The formation energy, Debye temperature, longitudinal speed of sound and Young's modulus of some crystals that contain nickel

For 9 crystals that contain nickel, we worked out the formation energy, Debye temperature, longitudinal speed of sound and Young's modulus. The method was MACE-MPA-0, and the program was MACE. The table shows the values.

```json
[
  {"crystal": "YVNi2Sn2 (R3m)", "formation energy (eV/atom)": -0.328, "elastic Debye temperature (K)": 281, "longitudinal speed of sound (km/s)": 4.462, "Young's modulus (GPa)": 95.74},
  {"crystal": "Ni4N (P-43m)", "formation energy (eV/atom)": 0.219, "elastic Debye temperature (K)": 211, "longitudinal speed of sound (km/s)": 4.869, "Young's modulus (GPa)": 42.81},
  {"crystal": "ScNiSb (half-Heusler)", "formation energy (eV/atom)": -0.906, "elastic Debye temperature (K)": 395, "longitudinal speed of sound (km/s)": 5.631, "Young's modulus (GPa)": 168.30},
  {"crystal": "Al2CoNi3 (P4mm)", "formation energy (eV/atom)": -0.382, "elastic Debye temperature (K)": 433, "longitudinal speed of sound (km/s)": 5.846, "Young's modulus (GPa)": 157.88},
  {"crystal": "NiPdSi2 (Pm)", "formation energy (eV/atom)": -0.511, "elastic Debye temperature (K)": 432, "longitudinal speed of sound (km/s)": 5.916, "Young's modulus (GPa)": 170.84},
  {"crystal": "Fe2Co2Ni7Cu (P-4m2)", "formation energy (eV/atom)": -0.028, "elastic Debye temperature (K)": 494, "longitudinal speed of sound (km/s)": 6.085, "Young's modulus (GPa)": 247.88},
  {"crystal": "V6NiSi (P-4m2)", "formation energy (eV/atom)": -0.307, "elastic Debye temperature (K)": 504, "longitudinal speed of sound (km/s)": 6.504, "Young's modulus (GPa)": 207.82},
  {"crystal": "CoNiRu2Si4 (Pm)", "formation energy (eV/atom)": -0.546, "elastic Debye temperature (K)": 520, "longitudinal speed of sound (km/s)": 6.643, "Young's modulus (GPa)": 240.21},
  {"crystal": "CoNi4Si10 (C2/m)", "formation energy (eV/atom)": -0.395, "elastic Debye temperature (K)": 487, "longitudinal speed of sound (km/s)": 7.263, "Young's modulus (GPa)": 153.49}
]
```

In this table, the longitudinal speed of sound and the formation energy do not seem to be related. The highest formation energy belongs to Ni4N, with 0.219 eV/atom. The lowest formation energy belongs to ScNiSb, with -0.906 eV/atom.